We ran PET-OMat-S calculations in UPET for 6 arsenic vacancies and report their defect formation energy, outward shift of the neighbours and maximum shift of a host atom in the following table.

| crystal | crystal structure | defect | defect formation energy (eV) | mean outward shift of neighbours (Å) | max. shift of a host atom (Å) |
|---|---|---|---|---|---|
| Ga4Sb3As | Amm2 | As vacancy, cell of 31 atoms | 2.679 | 0.035 | 0.67 |
| Ga5Sb2As3 | Cm | As vacancy (site 1 of 3), cell of 29 atoms | 2.833 | -0.092 | 0.66 |
| Al2Ga2As3P | Cm | As vacancy (site 3 of 3), cell of 31 atoms | 3.370 | -0.138 | 0.44 |
| Al2AsP | P-4m2 | As vacancy, cell of 31 atoms | 3.622 | -0.171 | 0.18 |
| AlIn4SbAs4 | R3m | As vacancy (site 4 of 4), cell of 29 atoms | 2.199 | -0.172 | 0.55 |
| Al4GaAs5 | Imm2 | As vacancy (next to 2 Al and 2 Ga), cell of 29 atoms | 3.377 | -0.182 | 0.38 |

In most cases, the crystal with the larger maximum shift of a host atom also has the larger outward shift of the neighbours. Against the tendency, the outward shift of the neighbours of the As vacancy in AlIn4SbAs4 is smaller than that of the As vacancy in Al2Ga2As3P (-0.172 Å against -0.138 Å), even though the As vacancy in AlIn4SbAs4 has the larger maximum shift of a host atom (0.55 Å against 0.44 Å). The As vacancy in Ga4Sb3As has the largest outward shift of the neighbours in the table, 0.035 Å, and the As vacancy in Al4GaAs5 the smallest, -0.182 Å. For the defect energies, the defects are taken as neutral and the atoms are exchanged with the pure elements.